Maximum gap near the Fermi level and maximum atomic spin moment of point defects in crystals that contain germanium

For 6 point defects in crystals that contain germanium, the table gives the maximum gap near the Fermi level and maximum atomic spin moment as calculated with PBEsol. The calculations were run in SIESTA 5.4.2. These values were computed on structures that had already been relaxed with r2SCAN.

| crystal | crystal structure | defect | max. gap near the Fermi level (eV) | max. spin moment of an atom (μB) |
|---|---|---|---|---|
| TiGeO4 | Cmmm | 25% N | 0.4 | 0.734 |
| CrGeTe3 | – | Te-on-Cr antisite, sheet, cell of 30 atoms | 0.7 | 3.283 |
| Si3Ge3N8 | R3 | Bi-doped, cell of 28 atoms | 1.3 | 0.254 |
| SiGeN2O | Cc | N vacancy (next to 2 Ge and 1 Si), cell of 29 atoms | 1.3 | 0.376 |
| ZnGeN2 | Pna2_1 | V-doped, cell of 32 atoms | 2.1 | 0.918 |
| Si2GeN4 | P2_1/m | Si vacancy (site 2 of 2), cell of 27 atoms | 2.8 | 0.874 |

The maximum gap near the Fermi level ranges from 0.4 eV for TiGeO4 with 25% N to 2.8 eV for the Si vacancy in Si2GeN4. I don't see a clear connection between the maximum atomic spin moment and the maximum gap near the Fermi level in these results. If you separate the 3 crystals that contain silicon from the others, the mean maximum gap near the Fermi level comes to 1.8 eV for them and 1.1 eV for the rest.